In this table, 14 crystals of space group P6_3/mmc appear with their volume per atom, bulk modulus and shear modulus. None of the numbers were measured. All were calculated with MACE-MPA-0 in MACE 0.3.16.

| crystal | volume per atom (Å³) | bulk modulus (GPa) | shear modulus (GPa) |
|---|---|---|---|
| CaTe | 40.2 | 28.38 | 7.22 |
| BaAgBi | 33.6 | 29.28 | 19.58 |
| LaAs | 35.4 | 56.81 | 17.32 |
| LiGaC | 12.9 | 76.21 | 21.40 |
| Ti2AlB | 14.6 | 112.15 | 51.71 |
| TaGe | 21.8 | 115.07 | 15.92 |
| VCu3 | 12.7 | 131.07 | 48.26 |
| Zn4AlInO7 | 12.0 | 143.90 | 50.16 |
| ZrAlNi2 | 14.7 | 150.52 | 70.18 |
| ThHfPd6 | 17.5 | 165.10 | 61.97 |
| ScN | 13.4 | 167.56 | 77.98 |
| HfC | 14.2 | 208.26 | 74.56 |
| TiMo3N4 | 10.0 | 384.47 | 177.51 |
| CrMoN2 | 9.3 | 394.07 | 192.62 |

Of all entries, CrMoN2 has the highest shear modulus (192.62 GPa) and CaTe the lowest (7.22 GPa). Crystals with a higher bulk modulus mostly have a higher shear modulus as well, though the rule does not hold for every pair. For TaGe and BaAgBi the tendency is reversed: bulk modulus 115.07 GPa against 29.28 GPa, shear modulus 15.92 GPa against 19.58 GPa, so TaGe has the higher bulk modulus but the lower shear modulus. A mean shear modulus of 149.37 GPa is found for the 3 crystals that contain nitrogen, and one of 39.84 GPa for all others.